# Calculated ionisation energy, electron affinity and band gap of films with (010) faces

The table covers 8 films with (010) faces. Each row gives the ionisation energy, electron affinity and band gap as calculated with r2SCAN in GPAW. All geometries come from an earlier relaxation with PBEsol.

| crystal | crystal structure | film | ionisation energy (eV) | electron affinity (eV) | band gap (eV) |
|---|---|---|---|---|---|
| Cu2GeS3(010) | Cc | 11.1 Å | 5.199 | 4.6 | 0.639 |
| InTlI2(010) | – | 12 Å, Tl at the surface | 4.160 | 2.6 | 1.522 |
| Li2TiO3(010) | Immm | 7.9 Å | 6.299 | 2.7 | 3.626 |
| CaAgSb(010) | Pnma | 6.8 Å | 4.275 | 3.6 | 0.673 |
| Si3GeBr(010) | – | 13 Å, H-capped, Br at the surface | 5.501 | 4.8 | 0.682 |
| Cd5HgTe3Se3(010) | Cm | 13.4 Å | 5.567 | 4.3 | 1.237 |
| AlGa2As2P(010) | Imm2 | 5.9 Å | 5.664 | 5.1 | 0.600 |
| Si3GeH(010) | – | 13 Å, H-capped, H at the surface | 4.586 | 3.8 | 0.808 |

The electron affinity and the band gap tend to move in opposite directions in this table. Cd5HgTe3Se3(010) and CaAgSb(010) go against this: the electron affinity of Cd5HgTe3Se3(010) is larger (4.3 eV against 3.6 eV), yet its band gap is larger (1.237 eV against 0.673 eV). AlGa2As2P(010) has the largest electron affinity in the table at 5.1 eV, and InTlI2(010) the smallest electron affinity at 2.6 eV.